The numbers in this table are calculated, not measured: mean nearest-neighbour distance and formation energy for 9 crystals of three elements, from rev-vdW-DF2 runs in VASP 6.6.1. Mean atomic mass is worked out from the formula, not computed in the runs.

```
crystal	mean nearest-neighbour distance (Å)	formation energy (eV/atom)	mean atomic mass (u)
InB7N8 (Amm2)	1.4819	-0.83	18.91
AlPSe4 (I222)	2.2771	-0.34	62.31
GeSnS2 (Cmc2_1)	2.4847	-0.46	63.86
GaIn7S8 (Cm)	2.5048	-0.61	70.62
Al2TeSe2 (R3m)	2.6149	-0.63	67.90
Mo5Te4Se6 (P3m1)	2.6207	-0.30	97.60
Pb2AsF (Pmmn)	2.6840	-0.84	127.08
Ti4Te7S (P3m1)	2.7305	-0.69	93.06
As2Te2Se (R-3m)	2.8292	-0.07	96.80
```

Of all crystals in the table, As2Te2Se has the largest mean nearest-neighbour distance (2.8292 Å) and InB7N8 the smallest mean nearest-neighbour distance (1.4819 Å). Mean nearest-neighbour distance and mean atomic mass tend to go up together here: where the mean nearest-neighbour distance is larger, the mean atomic mass is mostly higher as well. Compare Ti4Te7S with Mo5Te4Se6: mean nearest-neighbour distance is 2.7305 Å and 2.6207 Å, mean atomic mass is 93.06 u and 97.60 u. So Ti4Te7S has the larger mean nearest-neighbour distance but the lower mean atomic mass.